Calculations with PBEsol in the unnamed plane-wave code gave lattice parameter b, minimum direct gap and lattice parameter a for 6 crystals of space group Pmn2_1 that contain nitrogen, as tabulated below.

```
crystal   b (Å)  minimum direct gap (eV)  a (Å)
SiCN2    4.4342                     2.29   2.62
B2PN     5.0625                     0.62   2.86
GaAlN2   5.4482                     2.87   3.15
InAlN2   5.8414                     1.06   3.30
GaInN2   6.7496                     0.30   3.34
ScInN2   6.9053                     1.60   3.49
```

Lattice parameter a and lattice parameter b rank these crystals identically.